Band gaps for crystals of space group P3m1

For 8 crystals of space group P3m1, the table lists band gaps as calculated at the PBE+SOC level in VASP. Structural relaxation was done separately, with PBEsol, before these runs. I did not calculate the mean atomic mass. It follows from the chemical formula.

| crystal | mean atomic mass (u) | band gap (eV) |
|---|---|---|
| InBN2 | 38.4 | 0.83 |
| ScAl2Ga3As6 | 63.1 | 0.78 |
| TaSiC2 | 58.3 | 0.00 |
| YScGaN3 | 40.9 | 0.79 |
| GaIn2As3 | 87.4 | 0.00 |
| ScAl2Ga3N6 | 32.7 | 2.67 |
| YScAlN3 | 33.8 | 0.32 |
| Si3Sn5 | 84.7 | 0.00 |

ScAl2Ga3As6 and YScGaN3 have nearly the same band gap (0.78 eV and 0.79 eV) but clearly different mean atomic mass (63.1 u and 40.9 u). On the whole, the mean atomic mass falls as the band gap rises, though not for every pair. The tendency does not hold for YScGaN3 and YScAlN3. Although YScGaN3 has the larger band gap, 0.79 eV compared with 0.32 eV, its mean atomic mass of 40.9 u is higher than the 33.8 u of YScAlN3. Averaged over the 4 crystals that contain nitrogen, the band gap is 1.15 eV. For the rest it is 0.20 eV.